The table below lists the ionisation energy and electron affinity of 9 films that contain lead. All values were calculated with PBE0@PBE in GPAW. The crystal structures were relaxed beforehand with r2SCAN, a different method from the one used for the values here.

```
crystal           crystal structure    film  ionisation energy (eV)  electron affinity (eV)
PbSbS2Br(100)                  C2/m  13.7 Å                     6.2                     3.8
Ba2SnPbO6(100)                 I4/m   5.9 Å                     6.9                     3.6
Cd4PbS5(010)                   C2/m   7.8 Å                     5.9                     3.6
PbTe(110)                 rock salt  13.7 Å                     5.4                     3.5
PbSe(001)                 rock salt  15.4 Å                     5.0                     3.3
Pb3Se2S(010)                   Immm   9.1 Å                     5.2                     3.2
Mg3SnPb2Se6(010)               C2/m  18.5 Å                     4.6                     3.1
Pb2SeS(100)                  Pmn2_1   4.3 Å                     5.6                     2.7
Sn2Pb3S5(010)                  C2/m   5.8 Å                     5.2                     2.2
```

At 3.8 eV, PbSbS2Br(100) tops the table in electron affinity, while Sn2Pb3S5(010) sits at the bottom with 2.2 eV. By and large, the ionisation energy and the electron affinity rise together here: where the ionisation energy is higher, the electron affinity is usually larger too.

Compare Pb2SeS(100) with PbSe(001). The ionisation energy is 5.6 eV for Pb2SeS(100) and 5.0 eV for PbSe(001), so Pb2SeS(100) has the higher ionisation energy. Even so, its electron affinity is smaller: 2.7 eV against 3.3 eV. The same kind of exception appears for Sn2Pb3S5(010) and Mg3SnPb2Se6(010). The ionisation energy of Sn2Pb3S5(010) is higher (5.2 eV against 4.6 eV for Mg3SnPb2Se6(010)), and still its electron affinity is smaller, with 2.2 eV compared with 3.1 eV.